# Volume per atom, elastic constant C12 and elastic constant C33 across crystals that contain lead

Here are calculated volume per atom, elastic constant C12 and elastic constant C33 for 15 crystals that contain lead. The calculations were done with PET-OMAD-S in UPET. Mean atomic masses are not from the calculations but from the formulas.

```
crystal	volume per atom (Å³)	C12 (GPa)	C33 (GPa)	mean atomic mass (u)
PtRhPb4 (I422)	22.4	64.97	132	187.8
Li2Pb5 (P4/mbm)	26.7	53.60	72	150.0
GeSn2Pb4C (P3m1)	31.4	35.39	64	143.9
SnPb2C (P-4m2)	26.1	26.50	86	136.3
CdPb2Te2S (P-3m1)	28.5	34.80	64	135.7
Ge2Pb3C (I-4m2)	26.8	30.32	65	129.8
Ge7Pb5 (P3)	30.0	33.01	79	128.7
Pb8TeSeS6 (R-3m)	26.9	27.65	68	128.5
Ge7Pb3 (R3m)	28.1	34.67	86	113.0
CdSnPbSe3 (P3m1)	25.6	39.37	80	112.5
GePb2C2 (R3m)	18.4	53.69	117	102.2
MgPbAs2 (P3m1)	28.9	41.85	67	95.3
SiGe2Pb (I-42d)	25.8	42.08	80	95.1
K4PbTe3 (I4/mcm)	35.4	12.96	22	93.3
Nb2PbO6 (P-31m)	14.3	116.44	88	54.3
```

I see a general tendency for a larger volume per atom to go with a lower elastic constant C33. One case against the trend: for Ge7Pb5 the volume per atom is 30.0 Å³ and the elastic constant C33 is 79 GPa, for Ge2Pb3C the volume per atom is 26.8 Å³ and the elastic constant C33 is 65 GPa. The larger volume per atom here comes with the higher elastic constant C33. The highest elastic constant C33 in the table belongs to PtRhPb4 (132 GPa), the lowest to K4PbTe3 (22 GPa).